Below are 13 crystals of space group I4mm. We calculated their mean nearest-neighbour distance, formation energy, density and minimum direct gap with r2SCAN, using the unnamed code.

```
crystal         mean nearest-neighbour distance (Å)  formation energy (eV/atom)  density (g/cm³)  minimum direct gap (eV)
SnPb4Te2S3                                   2.9466                      −0.524            7.292                      0.2
TaVO5                                        1.7967                      −2.564            4.377                      0.4
K2SiI5Br                                     2.8903                      −1.076            3.916                      0.5
Cs2SnI5Br                                    3.1073                      −1.288            4.524                      0.6
TiWO5                                        1.8420                      −2.560            4.277                      1.1
LaBiTeO2                                     2.5726                      −2.113            7.903                      1.5
YBiTeO2                                      2.4999                      −2.109            7.712                      1.8
BaTa2Al2Pb3O12                               2.0960                      −2.635            9.163                      2.1
SnPb3O4                                      2.2429                      −1.296            8.219                      2.3
KNa2LiO2                                     2.1155                      −1.388            2.134                      2.5
SrPb3O4                                      2.3214                      −1.609            7.836                      2.6
KNa2AgO2                                     2.2040                      −1.105            3.428                      2.6
HfTiGe2O6                                    1.9483                      −2.362            5.871                      3.1
```

Cs2SnI5Br has the largest mean nearest-neighbour distance in the table, with 3.1073 Å. TaVO5 has the smallest mean nearest-neighbour distance, with 1.7967 Å. As a rule, a larger mean nearest-neighbour distance comes with a higher formation energy. There may be exceptions. Compare LaBiTeO2 (mean nearest-neighbour distance 2.5726 Å, formation energy −2.113 eV/atom) with KNa2AgO2 (mean nearest-neighbour distance 2.2040 Å, formation energy −1.105 eV/atom). LaBiTeO2 has the larger mean nearest-neighbour distance, yet the lower formation energy. Similar mean nearest-neighbour distance does not mean similar formation energy. BaTa2Al2Pb3O12 has 2.0960 Å and KNa2LiO2 has 2.1155 Å. But the formation energy is −2.635 eV/atom for BaTa2Al2Pb3O12 and −1.388 eV/atom for KNa2LiO2.